### Crystals of space group P-6m2 that contain sulfur: calculated band gaps

Using HSE06@PBE as implemented in GPAW, we computed the band gaps of 7 crystals of space group P-6m2 that contain sulfur. The table below summarizes these values. All structures had previously been relaxed with PBE, a different method from the one used for the properties. Unlike the other columns, the mean atomic mass comes from the formula rather than from the calculations.

| crystal | band gap (eV) | mean atomic mass (u) |
|---|---|---|
| Ba3Se2S | 3.0 | 100 |
| Sr3Se2S | 3.1 | 75 |
| Lu2Se2S | 1.9 | 108 |
| Y2Se2S | 1.8 | 74 |
| Ca2SeS | 3.6 | 48 |
| AlGaIn2S6 | 1.0 | 52 |
| Mg3Se2S | 2.7 | 44 |

Of all the entries, Ca2SeS reaches the largest band gap, 3.6 eV, whereas AlGaIn2S6 shows the smallest, 1.0 eV. Sorting the crystals by band gap brings no visible order to their mean atomic mass.